For 9 crystals of space group P3m1 that contain sulfur, we calculated minimum direct gaps with HSE06 as implemented in VASP, and the results are collected below. The geometries come from an earlier relaxation with r2SCAN. The mean atomic mass column is not a result of the calculations but follows from the formula.

```
crystal     minimum direct gap (eV)  mean atomic mass (u)
Mg2SeS                         3.89                 39.91
Zn6SeS5                        2.78                 52.63
AgGaS2                         2.12                 60.43
Zn3CdSe2S2                     2.42                 66.33
Zn6Te3Se2S                     1.44                 80.42
Zn3Te2S                        1.36                 80.57
Cd4TeSe2S                      0.91                 95.91
Cd5HgTe3S3                     0.44                103.47
Zn3Pb3Te5S                     1.89                123.98
```

As a rule, crystals with a larger minimum direct gap here have a lower mean atomic mass, though not every pair follows it. The tendency does not hold for Zn3Pb3Te5S compared with Zn3Te2S. Although the minimum direct gap of Zn3Pb3Te5S is larger, at 1.89 eV against 1.36 eV, its mean atomic mass of 123.98 u is higher than the 80.57 u of Zn3Te2S. For the minimum direct gap, the extremes are Mg2SeS (3.89 eV) and Cd5HgTe3S3 (0.44 eV). If we split the table, the 5 crystals that contain tellurium average 1.21 eV in minimum direct gap, the remaining ones 2.80 eV.